**Computed minimum direct gaps of crystals of space group Pm**

Below you will find minimum direct gaps of 9 crystals of space group Pm. The numbers come from r2SCAN calculations run in the unnamed plane-wave code. All structures used here come from an earlier relaxation with rVV10. The average atomic mass needs no calculation of this kind, since the formula fixes it.

```json
[
  {"crystal": "GeSnTeSe", "mean atomic mass (u)": 99.5, "minimum direct gap (eV)": 0.59},
  {"crystal": "Mo4Te3Se4S", "mean atomic mass (u)": 92.9, "minimum direct gap (eV)": 0.86},
  {"crystal": "Ge3SnTeSe3", "mean atomic mass (u)": 87.6, "minimum direct gap (eV)": 0.91},
  {"crystal": "Ge4Sn4TeSe7", "mean atomic mass (u)": 90.4, "minimum direct gap (eV)": 0.92},
  {"crystal": "Ge7SnSe7S", "mean atomic mass (u)": 75.7, "minimum direct gap (eV)": 1.03},
  {"crystal": "Ge3SnSe2S2", "mean atomic mass (u)": 69.8, "minimum direct gap (eV)": 1.29},
  {"crystal": "CrMoO6", "mean atomic mass (u)": 30.5, "minimum direct gap (eV)": 1.63},
  {"crystal": "WMo3O12", "mean atomic mass (u)": 41.5, "minimum direct gap (eV)": 2.62},
  {"crystal": "BiSbAs2O8", "mean atomic mass (u)": 50.7, "minimum direct gap (eV)": 3.59}
]
```

In most cases a higher mean atomic mass goes along with a smaller minimum direct gap. BiSbAs2O8 and CrMoO6 are a case where it does not hold. BiSbAs2O8 has 50.7 u for mean atomic mass and CrMoO6 has 30.5 u, yet the minimum direct gap of BiSbAs2O8 is larger, at 3.59 eV against 1.63 eV. The minimum direct gap is largest for BiSbAs2O8, at 3.59 eV, and smallest for GeSnTeSe, at 0.59 eV.